Calculations with LDA in CP2K give the work function and net spin moment per atom shown here. The set holds 8 films with (110) faces. Each crystal structure was first relaxed with PBE, then used in these calculations.

\begin{tabular}{lrrrr}
\hline
crystal & crystal structure & film & work function (eV) & net moment per atom (μB) \\
\hline
Ti3SO5(110) & – & 10 Å, S at the surface & 6.0 & 0.015 \\
CrS2(110) & I-42d & 5.4 Å & 5.7 & 0.675 \\
Ti3SeO5(110) & – & 10 Å, Se at the surface & 5.6 & 0.019 \\
MnFeB8(110) & P2/m & 7.5 Å & 5.2 & 0.041 \\
CoNiSi2(110) & Pmm2 & 6.6 Å & 5.0 & 0.000 \\
Al2CoAg(110) & P4/mmm & 8.2 Å & 4.9 & 0.000 \\
MnAlNiSi(110) & F-43m & 4.0 Å & 4.6 & 0.789 \\
TiVGe4(110) & F222 & 8.6 Å & 4.1 & 0.152 \\
\hline
\end{tabular}

Knowing the work function of a crystal here does not help predict its net spin moment per atom.